**Table of distance to the site's neighbours and change in volume per atom for point defects in crystals that contain gallium**

Here are the distance to the site's neighbours and change in volume per atom of 20 point defects in crystals that contain gallium, as obtained from PBEsol calculations with the unnamed code.

\begin{tabular}{lrrrr}
\hline
crystal & crystal structure & defect & mean distance to neighbours (Å) & change in volume (\%) \\
\hline
LuYGa2O6 & Imm2 & 16.7\% Cl & 2.6062 & 22.1 \\
GaN & wurtzite & Bi-doped, cell of 36 atoms & 2.2803 & 3.6 \\
AlGa3O6 & R3 & In-doped, cell of 40 atoms & 2.1247 & 2.9 \\
GaCuSe2 & I-42d & W-doped, cell of 40 atoms & 2.3970 & 2.0 \\
ThGa2 & I4\_1/amd & 12.5\% In, +1.6\% biaxial strain in the (001) plane & 2.5499 & 1.9 \\
GaIn4SbP4 & R3m & Se-doped, cell of 30 atoms & 2.6831 & 1.7 \\
Sc5GaN6 & C2/m & Cd-doped, cell of 24 atoms & 2.3314 & 1.4 \\
VGaC2 & Cm & Sn-doped, cell of 40 atoms & 2.1408 & 1.3 \\
Al2GaAs2P & Cm & 11.1\% Te & 2.6619 & 1.2 \\
Ga6PN5 & Cm & 20\% C & 1.9660 & 0.8 \\
Ga5InAs6 & P3m1 & Ge-doped, cell of 48 atoms & 2.5047 & 0.6 \\
Ga6Sb2As3P & Cm & 8.33\% S & 2.6886 & 0.3 \\
GaP & wurtzite & Al-doped, cell of 48 atoms & 2.3612 & 0.1 \\
AlGaSbAs & Pmm2 & Ge-doped, cell of 32 atoms & 2.4628 & 0.1 \\
Al3Ga3SbAs5 & P3m1 & 16.7\% Si & 2.5098 & -0.2 \\
Ga6In2Sb3As5 & P3m1 & P-doped, cell of 48 atoms & 2.4335 & -0.4 \\
GaSb & zinc blende & Ag-doped, cell of 32 atoms & 2.6404 & -0.7 \\
AlGaIn2Sb3As & Cm & Si-doped, cell of 32 atoms & 2.5646 & -0.9 \\
AlGa3PN3 & Cm & 16.7\% Zn & 2.1111 & -1.8 \\
GaCuHg2S4 & I-4 & 25\% Ag & 2.4827 & -1.8 \\
\hline
\end{tabular}

Ga6PN5 with 20% C sits at the low end with a distance to the site's neighbours of 1.9660 Å, and Ga6Sb2As3P with 8.33% S at the high end with 2.6886 Å. For this set, knowing the distance to the site's neighbours tells you little about the change in volume per atom. Split the table into the 4 crystals that contain nitrogen and the others: the mean distance to the site's neighbours is 2.1722 Å for the first group and 2.4882 Å for the second.